**Density, formation energy, mean nearest-neighbour distance and band gap of crystals of space group Cm that contain bromine**

For 10 crystals of space group Cm that contain bromine, the table gives the density, formation energy, mean nearest-neighbour distance and band gap as obtained from PBE calculations carried out with GPAW.

```
crystal       density (g/cm³)  formation energy (eV/atom)  mean nearest-neighbour distance (Å)  band gap (eV)
Cs4P3Br3                  2.7                      -1.017                                 3.04            2.0
Cs2Sn4Br5Cl5              3.8                      -1.251                                 2.83            2.9
K4P3Br3                   1.9                      -0.952                                 2.82            1.8
Rb2Sn4Br5Cl5              3.8                      -1.230                                 2.82            2.8
In4Se2SBr                 5.1                      -0.386                                 2.79            0.0
CsGeBr2Cl                 3.7                      -1.292                                 2.78            1.4
InCd2SbS4Br2              4.5                      -0.589                                 2.61            1.3
ZnFePBr                   5.1                      -0.099                                 2.45            0.0
V5P4Br4                   4.7                      -0.484                                 2.40            0.0
Mn2PBr                    4.6                      -0.340                                 2.40            0.0
```

As a rule, though not always, a crystal with a larger band gap also has a larger mean nearest-neighbour distance. An exception is found in InCd2SbS4Br2 and In4Se2SBr, where the crystal with the larger band gap, InCd2SbS4Br2 (1.3 eV against 0.0 eV), has the smaller mean nearest-neighbour distance, 2.61 Å against 2.79 Å.